Crystals of space group P3m1 that contain sulfur: volume per atom and band gap

We ran rVV10 calculations in Quantum ESPRESSO 7.5 on 15 crystals of space group P3m1 that contain sulfur, and what you see in the table are the resulting volume per atom and band gap.

```
crystal      volume per atom (Å³)  band gap (eV)
HgPbS2                      31.29            0.5
Sn2TeSeS2                   26.84            0.0
Re2Te3S                     24.41            0.0
Sn2SeS3                     24.22            0.7
Zr2SeS3                     23.75            0.5
Sc2Ge2Se2S3                 22.50            1.0
ScInGe2S5                   22.43            0.0
MoTeS                       22.29            0.0
Zn2SeS                      21.82            1.2
Pt2TeSeS2                   21.74            0.0
Ge2SeS3                     20.97            0.0
Mo2TeSeS2                   20.97            0.0
W2Se3S                      20.47            0.9
Mo2SeS3                     18.95            0.0
TaWMoS6                     18.87            0.0
```

The volume per atom spans from 18.87 Å³ for TaWMoS6 up to 31.29 Å³ for HgPbS2. So here the volume per atom doesn't follow the band gap in any obvious way.